For 8 point defects in crystals that contain silicon we calculated the distance to the site's neighbours, change in volume per atom and density of states near the Fermi level with PBEsol, using the unnamed plane-wave code, and the results are collected in the following table.

| crystal | crystal structure | defect | mean distance to neighbours (Å) | change in volume (%) | DOS within 0.4 eV of the Fermi level (states/eV per atom) |
|---|---|---|---|---|---|
| Ti3Ta2Si3 | Ama2 | 25% Sc | 3.04 | 1.909 | 0.649 |
| Hf3Si2 | P4/mbm | 8.33% Nb | 2.70 | -1.195 | 0.612 |
| Ta2Si | I4/mcm | 12.5% Sn | 2.71 | 2.565 | 0.608 |
| Nb2Si3C5 | Imm2 | 4% B | 2.08 | 0.552 | 0.430 |
| Zr2HfTiSi4 | Pm | 25% Ta | 2.69 | -2.041 | 0.349 |
| Ni2Pd2SiGe3 | Pm | 12.5% Mn, +3% biaxial strain in the (001) plane | 2.64 | 0.395 | 0.343 |
| Co3Ni2Si10 | R-3m | 25% Au | 2.59 | 3.593 | 0.262 |
| CrWSi4 | C2/m | Co-doped, cell of 36 atoms | 2.54 | 0.004 | 0.213 |

Crystals with a higher density of states near the Fermi level mostly have a larger distance to the site's neighbours as well. The tendency does not hold everywhere. Compare Nb2Si3C5 with 4% B and Ni2Pd2SiGe3 with 12.5% Mn: the density of states near the Fermi level is 0.430 states/eV per atom for Nb2Si3C5 with 4% B and 0.343 states/eV per atom for Ni2Pd2SiGe3 with 12.5% Mn, while the distance to the site's neighbours is 2.08 Å for Nb2Si3C5 with 4% B and 2.64 Å for Ni2Pd2SiGe3 with 12.5% Mn, so the distance to the site's neighbours of Nb2Si3C5 with 4% B is smaller.